## A table of ionisation energy, electron affinity and mean nearest-neighbour distance for films that contain indium

The table below collects the ionisation energy, electron affinity and mean nearest-neighbour distance for 8 films that contain indium, computed with PBEsol in VASP 6.6.1.

```
crystal             crystal structure                    film  ionisation energy (eV)  electron affinity (eV)  mean nearest-neighbour distance (Å)
Al2In3Sb4As(11-20)                R3m                   4.4 Å                    5.05                   3.767                                2.636
AlIn3P4(11-20)                   P3m1                   8.1 Å                    5.51                   3.769                                2.447
GaIn2Sb2As(11-20)                P3m1                   4.4 Å                    4.91                   3.769                                2.610
Ga3In2As4P(100)                 I-4m2                   4.1 Å                    5.09                   3.883                                2.430
AlIn2Sb3(010)                    Imm2                   6.8 Å                    4.70                   4.568                                2.745
GaInAsN(11-20)                    R3m                   5.4 Å                    4.70                   4.578                                2.152
GaInN2(11-20)                       –  7 Å, Ga at the surface                    5.73                   4.832                                1.932
Al2InAsP2(100)                   Imm2                   6.0 Å                    5.41                   4.966                                2.394
```

- If we look down the mean nearest-neighbour distance column, AlIn2Sb3(010) has the largest mean nearest-neighbour distance, 2.745 Å, while GaInN2(11-20) has the smallest mean nearest-neighbour distance, 1.932 Å.
- Most of the time, the crystal with the larger mean nearest-neighbour distance is the one with the smaller electron affinity.
- Take AlIn2Sb3(010) and AlIn3P4(11-20), though. The mean nearest-neighbour distance of AlIn2Sb3(010) is larger, 2.745 Å to 2.447 Å, but its electron affinity, at 4.568 eV, is larger than the 3.769 eV of AlIn3P4(11-20).